**Volume per atom and shear modulus of crystals of space group Pm-3m**

This table holds calculated values of volume per atom and shear modulus for 10 crystals of space group Pm-3m. The calculations used BEEF-vdW and were run in VASP 6.6.1.

```
crystal,volume per atom (Å³),shear modulus (GPa)
TiCr3N4,9.218,162.9
Pt4Se3S,18.402,30.8
Ba3InO,34.147,15.6
Y3GaO,20.973,47.4
TaV3C4,9.689,213.6
Y3AlO,21.250,50.5
Ta3VC4,10.791,205.7
MgHf3N4,11.415,179.2
Ti3CrN4,9.465,169.7
Y3ScO,23.237,23.9
```

At the top of the shear modulus range stands TaV3C4 with 213.6 GPa. At the bottom stands Ba3InO with 15.6 GPa. In most pairs of crystals, the one with the larger volume per atom has the lower shear modulus.

An exception appears between Ta3VC4 (volume per atom 10.791 Å³, shear modulus 205.7 GPa) and TiCr3N4 (volume per atom 9.218 Å³, shear modulus 162.9 GPa). The volume per atom is larger for Ta3VC4, but its shear modulus is higher. Among the 4 crystals that contain oxygen, the shear modulus averages 34.4 GPa. Outside this group the average is 160.3 GPa.